Ionisation energy, electron affinity and band gap: calculated values for films with (11-20) faces that contain phosphorus

This table gives calculated values of the ionisation energy, electron affinity and band gap for 6 films with (11-20) faces that contain phosphorus, obtained with HSE06 in the unnamed plane-wave code. All calculations used structures previously relaxed with r2SCAN.

| crystal | crystal structure | film | ionisation energy (eV) | electron affinity (eV) | band gap (eV) |
|---|---|---|---|---|---|
| Sc2BiP(11-20) | P6_3/mmc | 5.7 Å | 4.408 | 4.059 | 0.349 |
| Al3GaP2N2(11-20) | P3m1 | 7.0 Å | 5.793 | 3.468 | 2.325 |
| AlInP2(11-20) | R3m | 8.0 Å | 5.947 | 3.837 | 2.110 |
| CsCd4P3(11-20) | R-3m | 10.9 Å | 4.275 | 3.475 | 0.799 |
| SrCaCu2P2(11-20) | P-3m1 | 8.0 Å | 3.696 | 2.352 | 1.344 |
| Ga2In3As3P2(11-20) | R3m | 8.2 Å | 5.459 | 3.649 | 1.810 |

There is a general tendency for the ionisation energy to be higher where the band gap is larger. Compare SrCaCu2P2(11-20) (band gap 1.344 eV, ionisation energy 3.696 eV) with Sc2BiP(11-20) (band gap 0.349 eV, ionisation energy 4.408 eV). The band gap is larger for SrCaCu2P2(11-20), but the ionisation energy is lower, contrary to the tendency.